# Table: maximum zone-centre phonon frequency without LO shift, formation energy, shear modulus and density of crystals that contain vanadium

For 13 crystals that contain vanadium, the table lists maximum zone-centre phonon frequency without LO shift, formation energy, shear modulus and density. These are calculated values, obtained with PBEsol in VASP.

| crystal | structure | max. phonon at Γ, no LO shift (cm⁻¹) | formation energy (eV/atom) | shear modulus (GPa) | density (g/cm³) |
|---|---|---|---|---|---|
| TiVSi | P4/nmm | 438.7 | -0.44 | 55 | 5.02 |
| VAu2 | Immm | 203.7 | -0.01 | 49 | 15.50 |
| TiVC2 | P4/mmm | 696.7 | -0.71 | 213 | 5.49 |
| VPt | Pmma | 266.5 | -0.58 | 132 | 14.83 |
| Sr2VGaO6 | Fm-3m | 805.7 | -2.66 | 102 | 5.74 |
| V3Si | Pm-3n | 352.1 | -0.52 | 42 | 5.97 |
| VAl3 | I4/mmm | 391.9 | -0.29 | 105 | 3.80 |
| VInFe2 | Heusler | 269.2 | 0.03 | 89 | 9.04 |
| V3Pt | Pm-3n | 299.5 | -0.45 | 106 | 10.75 |
| V2InN | P6_3/mmc | 629.7 | -0.75 | 92 | 7.48 |
| Ta2VC3 | Immm | 707.5 | -0.59 | 216 | 12.02 |
| VOsSb | half-Heusler | 212.0 | -0.06 | 54 | 11.07 |
| V3Co | Pm-3n | 389.4 | -0.22 | 118 | 7.27 |

On the whole, crystals with a higher formation energy have a lower maximum zone-centre phonon frequency without LO shift, though not without exceptions. There are exceptions, such as VAl3 compared with VPt. The formation energy is higher for VAl3, at -0.29 eV/atom rather than -0.58 eV/atom, and yet the maximum zone-centre phonon frequency without LO shift is higher, at 391.9 cm⁻¹ rather than 266.5 cm⁻¹. Comparing TiVSi with V3Si turns up another exception. The formation energy of TiVSi is higher at -0.44 eV/atom, against -0.52 eV/atom for V3Si, whereas its maximum zone-centre phonon frequency without LO shift is higher, at 438.7 cm⁻¹ against 352.1 cm⁻¹. With a formation energy of -0.58 eV/atom, VPt is very close to Ta2VC3 at -0.59 eV/atom. Their maximum zone-centre phonon frequency without LO shift is another matter, at 266.5 cm⁻¹ and 707.5 cm⁻¹ respectively. The maximum zone-centre phonon frequency without LO shift is highest for Sr2VGaO6, at 805.7 cm⁻¹, and lowest for VAu2, at 203.7 cm⁻¹.